**Computed layer spacing and interlayer binding energy across sheets that contain tellurium**

We report the layer spacing and interlayer binding energy of 13 sheets that contain tellurium, calculated at the PBE+D3(BJ) level with VASP.

```
crystal,form,layer spacing (Å),binding energy of the two layers (J/m²)
WTeSe,"turned 180°, Te over W",6.643,0.60
MoTe2,"turned 180°, Te over a hollow",7.011,0.49
HfTe2,"parallel, Te over Hf",6.846,0.43
SiTe2,"parallel, Te over a deeper Te",6.596,0.39
ScSbTe3,"parallel, Te over Sb",10.231,0.39
MoTeS,"parallel, S over Te",7.070,0.37
Al2TeSe,"parallel, Se over Al",8.312,0.28
ScSbTeSe2,"parallel, Te over Se",10.396,0.27
MnBi2Te4,"parallel, Te over Te",14.594,0.25
In2Te3,"parallel, Te over Te",10.767,0.24
BiSbTeSe2,"parallel, Se over Se",10.729,0.22
Ga2TeSe,"parallel, Te over Se",8.853,0.19
GaTe,"parallel, Te over Te",9.097,0.19
```

A higher interlayer binding energy mostly goes with a smaller layer spacing, though not in every case. Compared with Ga2TeSe, MnBi2Te4 has a higher interlayer binding energy (0.25 J/m² versus 0.19 J/m²) and yet a larger layer spacing (14.594 Å versus 8.853 Å).